## Crystals that contain iron: calculated density, volume per atom and maximum zone-centre phonon frequency without LO shift

Below are 16 crystals that contain iron. For each one, LAMMPS calculations at the MEAM level give the density, volume per atom and maximum zone-centre phonon frequency without LO shift shown.

```
crystal             density (g/cm³)  volume per atom (Å³)  max. phonon at Γ, no LO shift (cm⁻¹)
AlFe (CsCl type)               5.53                 12.44                                235.41
MnFe2Ni (Pmmm)                 7.91                 11.82                                256.69
MnFe5Co (Cm)                   7.96                 11.72                                293.67
MnFe2Co (C2/m)                 8.02                 11.68                                300.90
Fe6Co (C2/m)                   8.02                 11.65                                296.89
MnFe4Co2 (Fmm2)                8.09                 11.62                                301.92
FeNi (CsCl type)               8.19                 11.62                                252.67
Fe6Co5Ni (Pmmm)                8.19                 11.63                                302.35
MnFe2Ni3 (Pmma)                8.20                 11.57                                278.82
MnFeCo2 (Cmm2)                 8.29                 11.46                                296.65
MnFeNi6 (Pmm2)                 8.50                 11.31                                289.83
MnFeCoNi5 (Pmm2)               8.53                 11.27                                304.24
FeCoNi2 (Cmmm)                 8.55                 11.27                                309.51
FeNi3 (Cu3Au type)             8.58                 11.22                                304.79
FeCoNi6 (R-3m)                 8.70                 11.14                                302.06
Fe3Pt (Cu3Au type)            11.94                 12.61                                229.62
```

- As the maximum zone-centre phonon frequency without LO shift rises, the volume per atom tends to fall.
- MnFe2Co does not fit this tendency: its maximum zone-centre phonon frequency without LO shift is higher than that of MnFe2Ni3 (300.90 cm⁻¹ against 278.82 cm⁻¹), yet its volume per atom is larger, 11.68 Å³ against 11.57 Å³.
- Averaged over the 9 crystals that contain nickel, the volume per atom comes to 11.43 Å³. The other crystals give a mean of 11.88 Å³.
- Of all entries, Fe3Pt shows the largest volume per atom (12.61 Å³) and FeCoNi6 the smallest (11.14 Å³).